Listed below are 11 point defects in crystals that contain oxygen with their gap between filled and empty levels, maximum shift of a host atom and outward shift of the neighbours. All values were computed with PBE using Quantum ESPRESSO.

```
crystal     crystal structure                                                                                        defect  gap between filled and empty levels (eV)  max. shift of a host atom (Å)  mean outward shift of neighbours (Å)
YAuO2                P6_3/mmc                         O vacancy, −1.5% biaxial strain in the (0001) plane, cell of 31 atoms                                     2.550                          0.850                                 −0.18
SiGeO4                   Cmmm  O vacancy (next to 1 Ge and 2 Si), +1.6% biaxial strain in the (001) plane, cell of 23 atoms                                     2.937                          0.739                                 −0.18
Hf2TiGeO8                  Cm                                                    Hf vacancy (site 1 of 2), cell of 35 atoms                                     0.000                          0.671                                  0.21
Zr3HfO8                    P1                                                    Zr vacancy (site 3 of 3), cell of 35 atoms                                     0.046                          0.620                                  0.21
AlInO3                    R32                                                     O vacancy (4-fold site), cell of 39 atoms                                     2.074                          0.369                                 −0.09
La3Al2GaO9              P-3m1                                                                  Al vacancy, cell of 44 atoms                                     0.000                          0.342                                  0.13
MgZn5O6                  P3m1                                                     O vacancy (site 3 of 6), cell of 35 atoms                                     0.607                          0.310                                 −0.07
LuBi2ClO4              P4/mmm                                                                  Bi vacancy, cell of 31 atoms                                     0.000                          0.287                                  0.28
BaTiSi3O9               P-6c2                                                     O vacancy (2-fold site), cell of 27 atoms                                     2.614                          0.224                                 −0.19
LaZnSbO                P4/nmm                                                                  Zn vacancy, cell of 31 atoms                                     0.000                          0.166                                 −0.12
Rb2Hf2O5               P4/mmm                                                     O vacancy (6-fold site), cell of 35 atoms                                     1.338                          0.061                                  0.02
```

Where the gap between filled and empty levels is larger, the outward shift of the neighbours is mostly smaller. An exception is the O vacancy in Rb2Hf2O5. With a larger gap between filled and empty levels than the Zn vacancy in LaZnSbO (1.338 eV and 0.000 eV), it has the larger outward shift of the neighbours (0.02 Å and −0.12 Å).